## Calculated longitudinal speed of sound, elastic constant C13 and minimum optical phonon frequency of crystals that contain yttrium

Listed below are 9 crystals that contain yttrium with their longitudinal speed of sound, elastic constant C13 and minimum optical phonon frequency, as obtained from PBE calculations in VASP.

```
crystal,longitudinal speed of sound (km/s),C13 (GPa),min. optical phonon at Γ (cm⁻¹)
YTaSi2O8 (I-4m2),7.65,129.4,125
YAlN2 (R-3m),7.64,86.6,156
Y2ScInN4 (R-3m),7.05,84.0,88
YSc2InN4 (P4/mmm),7.63,112.5,75
YGaN2 (P3m1),5.74,94.8,118
YIn4N5 (I4/m),6.02,105.2,127
YSc2AlN4 (P4/mmm),8.83,106.9,-213
YSc2GaN4 (P4/mmm),7.99,116.5,-165
YAlO3 (P3m1),5.52,40.1,128
```

A tendency is seen for the longitudinal speed of sound to be higher where the elastic constant C13 is higher. Against this tendency, the longitudinal speed of sound of YTaSi2O8 (7.65 km/s) is lower than that of YSc2AlN4 (8.83 km/s), even though the elastic constant C13 of YTaSi2O8 (129.4 GPa) is higher than that of YSc2AlN4 (106.9 GPa).

An additional exception is observed when YGaN2 is compared with Y2ScInN4. The elastic constant C13 of YGaN2 is higher (94.8 GPa against 84.0 GPa), whereas its longitudinal speed of sound (5.74 km/s) is lower than that of Y2ScInN4 (7.05 km/s). The elastic constant C13 of YIn4N5 is 105.2 GPa and that of YSc2AlN4 is 106.9 GPa, so the two are close in this respect. Their longitudinal speed of sound, however, is 6.02 km/s and 8.83 km/s respectively. A negative value in the frequency column is to be read as an imaginary frequency. It follows that the structure is not stable in this form.